For 11 point defects in crystals that contain barium, we calculate the change in volume per atom, distance to the site's neighbours, maximum gap near the Fermi level and maximum atomic spin moment with PBEsol, running the calculations in GPAW, and collect the results in the table below.

```
crystal    crystal structure                                               defect  change in volume (%)  mean distance to neighbours (Å)  max. gap near the Fermi level (eV)  max. spin moment of an atom (μB)
BaSr3F8                 C2/m                                             16.7% Sc                  -3.6                            2.341                                6.46                              0.59
BaAlBO3F2              P-62c                                               25% La                  -1.6                            2.790                                6.11                              0.40
BaIF                  P4/nmm                                              12.5% S                  -1.2                            3.869                                3.26                              0.42
BaCl2                   Pnma                                             6.25% Te                   3.4                            3.611                                2.91                              0.32
BaTiO3                  P4mm                                               25% Mg                   1.6                            2.101                                2.44                              0.11
BaNa4S2I2             P4/mmm                                               25% Te                  -0.8                            3.620                                2.11                              0.21
BaI2                   P-62m                           Se-doped, cell of 27 atoms                  -1.0                            3.230                                1.96                              0.26
BaCSNCl               P2_1/m                                               25% As                   2.9                            1.700                                1.40                              0.19
Ba2PCl                  R-3m                                              14.3% O                  -2.2                            3.162                                1.05                              0.06
Ba2TeS                  R-3m  14.3% As, −0.75% biaxial strain in the (0001) plane                   0.5                            3.287                                1.03                              0.21
Ba2ZrSnO6             P4/mmm                            P-doped, cell of 40 atoms                   3.8                            2.380                                0.65                              0.26
```

BaSr3F8 with 16.7% Sc has the largest maximum atomic spin moment in the table, 0.59 μB, while Ba2PCl with 14.3% O has the smallest, 0.06 μB. Where the maximum gap near the Fermi level is larger, the maximum atomic spin moment tends to be larger too.

With a maximum gap near the Fermi level of 2.44 eV, BaTiO3 with 25% Mg outranks P-doped Ba2ZrSnO6 at 0.65 eV. Its maximum atomic spin moment, however, comes out smaller: 0.11 μB for BaTiO3 with 25% Mg against 0.26 μB for P-doped Ba2ZrSnO6. The mean maximum atomic spin moment reaches 0.47 μB in the 3 crystals that contain fluorine and 0.20 μB in the remaining crystals.